Maximum atomic spin moment and change in volume per atom for a set of point defects in crystals that contain tantalum

The table lists maximum atomic spin moment and change in volume per atom for 8 point defects in crystals that contain tantalum. All values were calculated with r2SCAN+D3(BJ)-ATM in the unnamed plane-wave code.

| crystal | crystal structure | defect | max. spin moment of an atom (μB) | change in volume (%) |
|---|---|---|---|---|
| K2TaNbO6 | P4/mmm | Ru-doped, cell of 40 atoms | 1.490 | -0.98 |
| YTaO4 | P2/c | Sr-doped, cell of 24 atoms | 0.089 | 3.18 |
| LaTaO4 | Cmc2_1 | Sn-doped, cell of 24 atoms | 0.664 | -0.14 |
| CaTa4O11 | P6_322 | Zr-doped, cell of 32 atoms | 0.408 | 2.20 |
| Ba2LaTaO6 | R-3 | N-doped, cell of 30 atoms | 0.688 | 0.60 |
| Ta2O5 | Pmmn | 2.5% As | 0.454 | 1.83 |
| TaVO5 | P2_1/m | 5% N | 0.509 | 0.24 |
| LiTaO3 | R3c | 25% Ga | 0.610 | -0.55 |

As a tendency, a larger maximum atomic spin moment goes with a smaller change in volume per atom. One exception involves N-doped Ba2LaTaO6 and LiTaO3 with 25% Ga. Of the two, N-doped Ba2LaTaO6 has the larger maximum atomic spin moment, 0.688 μB to 0.610 μB. Its change in volume per atom, at 0.60 %, is larger than the -0.55 % of LiTaO3 with 25% Ga.